# Table: change in volume per atom and distance to the site's neighbours for point defects in crystals that contain sulfur

For 12 point defects in crystals that contain sulfur, the change in volume per atom and distance to the site's neighbours were computed with PBE+D3(BJ) in GPAW. The table shows them.

```
crystal    crystal structure                                            defect  change in volume (%)  mean distance to neighbours (Å)
MoS2                P6_3/mmc                                            25% As                  1.17                           2.6692
Ga3InSe3S               P3m1                         I-doped, cell of 32 atoms                  1.85                           2.8413
WMoSe2S2               P-3m1                        Bi-doped, cell of 36 atoms                  3.42                           2.7432
ZrTi2S6                P-3m1                         V-doped, cell of 36 atoms                 -2.87                           2.3883
ZrMoS4                 P-6m2                                            25% Nb                  0.84                           2.4806
Al4TeSeS2               P3m1                        Si-doped, cell of 32 atoms                 -0.69                           2.3388
Ga4Se3S                 P3m1                                           8.33% I                  2.18                           2.7835
NbSeS                  P-6m2                        Bi-doped, cell of 24 atoms                  4.32                           2.7083
NbMoS4                 P-6m2                                          6.25% Bi                  2.01                           2.9367
TiS2               CdI2 type  16.7% Sc, +3% biaxial strain in the (0001) plane                 -0.49                           2.5216
W3MoSe4S4              P-6m2                                           8.33% P                 -0.73                           2.4114
WMoSe3S               Pmn2_1                                           16.7% P                 -3.18                           2.4190
```

The distance to the site's neighbours ranges from 2.3388 Å for Si-doped Al4TeSeS2 to 2.9367 Å for NbMoS4 with 6.25% Bi. In most cases, the crystal with the larger change in volume per atom also has the larger distance to the site's neighbours. Compare Si-doped Al4TeSeS2 with WMoSe3S with 16.7% P: change in volume per atom -0.69 % against -3.18 %, distance to the site's neighbours 2.3388 Å against 2.4190 Å. The change in volume per atom of Si-doped Al4TeSeS2 is larger, and still its distance to the site's neighbours is smaller.